Crystals that contain carbon and their Poisson's ratio, elastic constant C33, elastic constant C13 and elastic constant C12

We calculated Poisson's ratio, elastic constant C33, elastic constant C13 and elastic constant C12 for 6 crystals that contain carbon with r2SCAN+rVV10, using VASP, and put the results in the table below.

| crystal | structure | Poisson's ratio | C33 (GPa) | C13 (GPa) | C12 (GPa) |
|---|---|---|---|---|---|
| HC | P-3m1 | 0.1706 | 31 | 3.56 | 42.68 |
| GeSiC2 | P-6m2 | 0.2449 | 26 | 2.52 | 165.99 |
| SiSnC2 | P-6m2 | 0.2910 | 28 | 7.41 | 181.74 |
| SiPbC2 | P-6m2 | 0.3351 | 27 | 6.86 | 186.48 |
| TiSiC2 | P-4m2 | 0.3398 | 316 | 138.27 | 64.46 |
| HfSiC2 | P-4m2 | 0.3795 | 302 | 131.53 | 63.26 |

Roughly speaking, crystals with a higher Poisson's ratio tend to have a higher elastic constant C13 too. It doesn't hold for GeSiC2 compared with HC. Its Poisson's ratio is higher (0.2449 against 0.1706), yet its elastic constant C13, at 2.52 GPa, is lower than that of HC, at 3.56 GPa.